Calculations with r2SCAN, run in VASP 6.6.1, provide the lattice parameter b and maximum zone-centre phonon frequency without LO shift of the 8 crystals of space group P2/m that contain nitrogen in the table below.

| crystal | b (Å) | max. phonon at Γ, no LO shift (cm⁻¹) |
|---|---|---|
| YScAl2N4 | 3.123 | 697.3 |
| Y2ScAlN4 | 3.259 | 655.5 |
| Y2ScInN4 | 3.366 | 584.6 |
| ScAl2GaN4 | 2.988 | 741.6 |
| Y2AlGaN4 | 3.242 | 629.1 |
| LuScIn2N4 | 3.317 | 609.3 |
| Y2ScGaN4 | 3.273 | 631.2 |
| Y2AlInN4 | 3.337 | 642.1 |

The lattice parameter b and the maximum zone-centre phonon frequency without LO shift tend to move in opposite directions: a larger lattice parameter b usually comes with a lower maximum zone-centre phonon frequency without LO shift. The tendency does not hold for Y2AlInN4 and Y2AlGaN4. Although Y2AlInN4 has a larger lattice parameter b (3.337 Å against 3.242 Å), its maximum zone-centre phonon frequency without LO shift is higher than that of Y2AlGaN4 (642.1 cm⁻¹ against 629.1 cm⁻¹). The lowest maximum zone-centre phonon frequency without LO shift belongs to Y2ScInN4 (584.6 cm⁻¹), the highest maximum zone-centre phonon frequency without LO shift to ScAl2GaN4 (741.6 cm⁻¹). Crystals that contain aluminium, 5 in this table, reach a mean maximum zone-centre phonon frequency without LO shift of 673.1 cm⁻¹, while the others average 608.4 cm⁻¹.